Listed below are 6 crystals that contain gallium together with their Debye temperature, elastic constant C11, band gap and Young's modulus. Each value is the result of an RPBE calculation performed in SIESTA.

\begin{tabular}{lrrrr}
\hline
crystal & elastic Debye temperature (K) & C11 (GPa) & band gap (eV) & Young's modulus (GPa) \\
\hline
GaAs (Pa-3) & 313.80 & 101.6 & 0.00 & 92 \\
GaAs (zinc blende) & 327.40 & 98.8 & 0.00 & 99 \\
GaInCu2O4 (P-3m1) & 332.87 & 151.0 & 0.21 & 88 \\
ScGaCu2O4 (P-3m1) & 427.40 & 184.9 & 0.78 & 119 \\
GaP (wurtzite) & 415.58 & 142.6 & 1.35 & 117 \\
GaN (wurtzite) & 583.43 & 291.4 & 1.67 & 234 \\
\hline
\end{tabular}

The elastic constant C11 ranges from 98.8 GPa for GaAs (zinc blende) to 291.4 GPa for GaN. A higher elastic constant C11 mostly goes together with a higher Debye temperature in this table. The tendency does not hold for GaAs (Pa-3) and GaAs (zinc blende): with 101.6 GPa the elastic constant C11 of GaAs (Pa-3) is higher than the 98.8 GPa of GaAs (zinc blende), while the Debye temperature of GaAs (Pa-3), 313.80 K, is lower than that of GaAs (zinc blende), 327.40 K. As is usual for RPBE, the calculated band gaps are expected to fall below measured values.